# Outward shift of the neighbours, density of states near the Fermi level and maximum shift of a host atom for point defects in crystals that contain molybdenum

Listed below are 8 point defects in crystals that contain molybdenum with their outward shift of the neighbours, density of states near the Fermi level and maximum shift of a host atom. All values were calculated with r2SCAN+D3(BJ), using VASP.

\begin{tabular}{lrrrrr}
\hline
crystal & crystal structure & defect & mean outward shift of neighbours (Å) & DOS within 0.4 eV of the Fermi level (states/eV per atom) & max. shift of a host atom (Å) \\
\hline
TiMoS4 & R3m & Mo vacancy, cell of 23 atoms & 0.095 & 0.424 & 0.636 \\
Mo2Te3Se & P2\_1/m & Se vacancy, cell of 23 atoms & -0.034 & 0.366 & 0.163 \\
NbW2MoS8 & Pmm2 & W vacancy (site 1 of 2), cell of 23 atoms & 0.041 & 0.522 & 0.114 \\
NbMo3Se8 & Pmm2 & Se vacancy (site 3 of 4), cell of 23 atoms & -0.030 & 0.351 & 0.043 \\
VMoS4 & P-6m2 & V vacancy, cell of 23 atoms & 0.113 & 0.177 & 0.617 \\
NbMoSe4 & P-6m2 & Mo-on-Nb antisite, cell of 24 atoms & -0.039 & 0.332 & 0.082 \\
NbMoSe2S2 & P-6m2 & Se-on-Mo antisite, cell of 24 atoms & 0.111 & 0.521 & 0.167 \\
Nb2ReMoS8 & Pmm2 & Nb vacancy (site 2 of 2), cell of 23 atoms & -0.029 & 0.538 & 0.140 \\
\hline
\end{tabular}

- As a rule, though with exceptions, a crystal with a larger maximum shift of a host atom here also has a larger outward shift of the neighbours.
- The Se vacancy in Mo2Te3Se goes against this. Its maximum shift of a host atom is larger than that of the W vacancy in NbW2MoS8 (0.163 Å against 0.114 Å), yet its outward shift of the neighbours is smaller (−0.034 Å against 0.041 Å).
- At the top of the range in maximum shift of a host atom stands the Mo vacancy in TiMoS4, with 0.636 Å. At the bottom stands the Se vacancy in NbMo3Se8, with 0.043 Å.
- The 5 crystals that contain niobium have a mean maximum shift of a host atom of 0.109 Å. The others average 0.472 Å.